Maximum zone-centre phonon frequency without LO shift, volume per atom and minimum optical phonon frequency of crystals that contain zinc

This table contains 19 crystals that contain zinc with their maximum zone-centre phonon frequency without LO shift, volume per atom and minimum optical phonon frequency, calculated with PBEsol in the unnamed plane-wave code.

| crystal | structure | max. phonon at Γ, no LO shift (cm⁻¹) | volume per atom (Å³) | min. optical phonon at Γ (cm⁻¹) |
|---|---|---|---|---|
| ZnTeH4N2 | P2_1 | 3314 | 12.826 | 40.96 |
| Zn2CdWO6 | Imm2 | 842 | 14.941 | -121.45 |
| ZnCr2O4 | spinel | 660 | 10.215 | 175.08 |
| MgZnO2 | C2/m | 569 | 9.530 | 125.53 |
| ZnCu2SiS4 | I-4 | 481 | 17.549 | 79.82 |
| CaZnO2 | P-4m2 | 477 | 12.904 | 185.57 |
| Zn3HgS4 | Pm | 340 | 20.602 | 32.04 |
| Cu2ZnSnS4 | I-4 | 339 | 19.409 | 77.01 |
| Zn2CdSeS2 | Cmc2_1 | 324 | 21.854 | 49.19 |
| MgZnCd2Se4 | Amm2 | 293 | 26.085 | 35.07 |
| LaMg2Zn2 | I4/mmm | 268 | 22.317 | 95.31 |
| Zn4Ni | I4/mmm | 249 | 15.792 | 73.01 |
| ScZnCu | Cmcm | 238 | 15.654 | 86.37 |
| ZnGeSb2 | I-42d | 222 | 28.078 | 47.62 |
| Zn2Cd2Te3Se | P3m1 | 214 | 29.517 | 23.61 |
| ZrZn4Sb2As2 | P4/mmm | 214 | 21.767 | 26.88 |
| BaZn2As2 | I4/mmm | 211 | 22.128 | 67.53 |
| Sr3Zn4Sb4 | Immm | 152 | 25.451 | 21.31 |
| ZnPb3Te2Se2 | R3m | 145 | 28.223 | 11.64 |

Volume per atom and maximum zone-centre phonon frequency without LO shift tend to move in opposite directions across the table. One exception: volume per atom is 26.085 Å³ for MgZnCd2Se4 and 21.767 Å³ for ZrZn4Sb2As2, while maximum zone-centre phonon frequency without LO shift is 293 cm⁻¹ for MgZnCd2Se4 and 214 cm⁻¹ for ZrZn4Sb2As2, so the maximum zone-centre phonon frequency without LO shift of MgZnCd2Se4 is higher despite its larger volume per atom. Mean maximum zone-centre phonon frequency without LO shift: 1224 cm⁻¹ for the 3 crystals that contain tellurium, 367 cm⁻¹ for the rest. Maximum zone-centre phonon frequency without LO shift: maximum 3314 cm⁻¹ for ZnTeH4N2, minimum 145 cm⁻¹ for ZnPb3Te2Se2. Volume per atom is almost equal for ZnTeH4N2 (12.826 Å³) and CaZnO2 (12.904 Å³), whereas maximum zone-centre phonon frequency without LO shift is 3314 cm⁻¹ and 477 cm⁻¹ respectively.

In the phonon tables, imaginary frequencies are listed as negative numbers. Any such entry indicates that the structure is not stable in this form.